The table lists the heat capacity at 300 K and maximum zone-centre phonon frequency without LO shift of 12 crystals of space group P6_3/mmc that contain arsenic. All values were calculated with PBEsol in VASP 6.6.1.

| crystal | isobaric heat capacity at 300 K (J/(K·mol of atoms)) | max. phonon at Γ, no LO shift (cm⁻¹) |
|---|---|---|
| Rb3As | 26 | 100.0 |
| K3As | 26 | 140.3 |
| KHgAs | 25 | 158.5 |
| BaAuAs | 25 | 151.8 |
| BaAgAs | 25 | 167.1 |
| Na3As | 25 | 214.3 |
| KZnAs | 25 | 242.8 |
| BaLiAs | 24 | 345.4 |
| Nb2SiAs | 23 | 433.5 |
| Li2CuAs | 23 | 429.3 |
| Li3As | 22 | 463.7 |
| Nb2AsC | 21 | 627.5 |

In most pairs of crystals, the one with the higher heat capacity at 300 K had the lower maximum zone-centre phonon frequency without LO shift.